**Point defects in crystals that contain sulfur compared by defect formation energy and maximum gap near the Fermi level**

This table covers 8 point defects in crystals that contain sulfur. It shows defect formation energy and maximum gap near the Fermi level. Each value is an r2SCAN result from GPAW.

| crystal | crystal structure | defect | defect formation energy (eV) | max. gap near the Fermi level (eV) |
|---|---|---|---|---|
| SnBiSbS4 | – | Bi-on-Sb antisite, sheet, cell of 28 atoms | -0.5 | 0.90 |
| Cd5Se4S | Imm2 | S-on-Se antisite (site 2 of 2), cell of 30 atoms | -0.1 | 1.08 |
| CdHgSeS | R3m | S-on-Se antisite, cell of 28 atoms | -0.1 | 0.29 |
| MgIn2S4 | spinel | S interstitial, cell of 29 atoms | 1.7 | 1.24 |
| Sr2SnS4 | Ama2 | S vacancy (3-fold site), cell of 27 atoms | 1.8 | 2.49 |
| LiHS | Pmc2_1 | S vacancy (site 2 of 2), cell of 23 atoms | 2.5 | 4.13 |
| Ga4TeSeS2 | – | S vacancy (site 1 of 2), sheet, cell of 31 atoms | 3.6 | 1.12 |
| Mg4CdS5 | R3m | S vacancy (site 4 of 5), cell of 29 atoms | 4.0 | 2.75 |

At the top of the range is the S vacancy in LiHS, with the largest maximum gap near the Fermi level: 4.13 eV. At the bottom is the S-on-Se antisite in CdHgSeS, with 0.29 eV. Maximum gap near the Fermi level and defect formation energy tend to move together. Where the maximum gap near the Fermi level is larger, the defect formation energy is mostly higher. One exception is the S vacancy in Sr2SnS4 compared with the S vacancy in Ga4TeSeS2. The maximum gap near the Fermi level of the S vacancy in Sr2SnS4 is larger (2.49 eV against 1.12 eV). Its defect formation energy, 1.8 eV, is still lower than the 3.6 eV of the S vacancy in Ga4TeSeS2. A mean maximum gap near the Fermi level of 0.83 eV holds for the 3 crystals that contain selenium. The remaining crystals average 2.30 eV.

Two points about the defects. They are neutral, and their energies assume atoms are exchanged with the pure elements.